## Calculated bulk modulus, Debye temperature, Poisson's ratio and Young's modulus for crystals of space group Cmmm

Here we look at 10 crystals of space group Cmmm. Their bulk modulus, Debye temperature, Poisson's ratio and Young's modulus were calculated with MACE-MPA-0 in MACE and are given in the table.

```json
[
  {"crystal": "TiNb", "bulk modulus (GPa)": 115, "elastic Debye temperature (K)": 195, "Poisson's ratio": 0.438, "Young's modulus (GPa)": 42.94},
  {"crystal": "ZrW", "bulk modulus (GPa)": 192, "elastic Debye temperature (K)": 260, "Poisson's ratio": 0.377, "Young's modulus (GPa)": 141.89},
  {"crystal": "ZnCdO2", "bulk modulus (GPa)": 101, "elastic Debye temperature (K)": 276, "Poisson's ratio": 0.392, "Young's modulus (GPa)": 65.82},
  {"crystal": "NaTa2O5", "bulk modulus (GPa)": 175, "elastic Debye temperature (K)": 414, "Poisson's ratio": 0.338, "Young's modulus (GPa)": 170.27},
  {"crystal": "ErWO4", "bulk modulus (GPa)": 176, "elastic Debye temperature (K)": 417, "Poisson's ratio": 0.311, "Young's modulus (GPa)": 199.29},
  {"crystal": "TaMoO4", "bulk modulus (GPa)": 218, "elastic Debye temperature (K)": 446, "Poisson's ratio": 0.351, "Young's modulus (GPa)": 195.31},
  {"crystal": "TaCrO4", "bulk modulus (GPa)": 206, "elastic Debye temperature (K)": 549, "Poisson's ratio": 0.290, "Young's modulus (GPa)": 258.81},
  {"crystal": "MgNb2O6", "bulk modulus (GPa)": 154, "elastic Debye temperature (K)": 579, "Poisson's ratio": 0.291, "Young's modulus (GPa)": 193.10},
  {"crystal": "HfSiGeSnO8", "bulk modulus (GPa)": 210, "elastic Debye temperature (K)": 618, "Poisson's ratio": 0.268, "Young's modulus (GPa)": 292.12},
  {"crystal": "MgAs2O6", "bulk modulus (GPa)": 146, "elastic Debye temperature (K)": 665, "Poisson's ratio": 0.237, "Young's modulus (GPa)": 230.82}
]
```

On the whole, the Debye temperature goes down as the Poisson's ratio goes up: where the Poisson's ratio is higher, the Debye temperature tends to be lower. Not every pair fits. ZnCdO2 has a Poisson's ratio of 0.392 and ZrW one of 0.377, so the Poisson's ratio of ZnCdO2 is higher, but the Debye temperature of ZnCdO2 is higher: 276 K, compared with 260 K for ZrW.